Calculated defect formation energy and density of states near the Fermi level of point defects in crystals that contain tin

Using VASP and rVV10, we calculated the defect formation energy and density of states near the Fermi level for 7 point defects in crystals that contain tin, and the table shows the results.

```json
[
  {"crystal": "VSnTe4", "crystal structure": "P2/m", "defect": "C interstitial, cell of 25 atoms", "defect formation energy (eV)": 2.825, "DOS within 0.4 eV of the Fermi level (states/eV per atom)": 0.7},
  {"crystal": "SnPbTeSe2", "crystal structure": "R3m", "defect": "Pb vacancy, cell of 34 atoms", "defect formation energy (eV)": 2.063, "DOS within 0.4 eV of the Fermi level (states/eV per atom)": 0.5},
  {"crystal": "TaSn4S10", "crystal structure": "P-3m1", "defect": "Sn vacancy (site 2 of 2), cell of 44 atoms", "defect formation energy (eV)": 5.582, "DOS within 0.4 eV of the Fermi level (states/eV per atom)": 0.4},
  {"crystal": "VPtSnS6", "crystal structure": "Cm", "defect": "S vacancy (next to 2 Sn and 1 V), cell of 26 atoms", "defect formation energy (eV)": 1.020, "DOS within 0.4 eV of the Fermi level (states/eV per atom)": 0.4},
  {"crystal": "Ge2SnSb2Te6", "crystal structure": "R3m", "defect": "Te vacancy (site 6 of 6), cell of 32 atoms", "defect formation energy (eV)": 1.942, "DOS within 0.4 eV of the Fermi level (states/eV per atom)": 0.3},
  {"crystal": "Sn2TeSeS2", "crystal structure": "P1", "defect": "Te vacancy (site 1 of 2), cell of 23 atoms", "defect formation energy (eV)": 0.435, "DOS within 0.4 eV of the Fermi level (states/eV per atom)": 0.3},
  {"crystal": "WSnTeSeS2", "crystal structure": "P3m1", "defect": "Te-on-Sn antisite, cell of 24 atoms", "defect formation energy (eV)": 0.712, "DOS within 0.4 eV of the Fermi level (states/eV per atom)": 0.2}
]
```

Of all the crystals here, the Sn vacancy in TaSn4S10 has the highest defect formation energy (5.582 eV) and the Te vacancy in Sn2TeSeS2 the lowest (0.435 eV). There is a clear tendency here for a higher density of states near the Fermi level to come with a higher defect formation energy. The Pb vacancy in SnPbTeSe2 and the Sn vacancy in TaSn4S10 go against this trend. The Pb vacancy in SnPbTeSe2 has the higher density of states near the Fermi level (0.5 states/eV per atom against 0.4 states/eV per atom), yet its defect formation energy is lower, at 2.063 eV against 5.582 eV. The 3 crystals that contain selenium have a mean defect formation energy of 1.070 eV, compared with 2.842 eV for the rest.

The defects here are neutral, and their energies refer to atoms exchanged with the pure elements.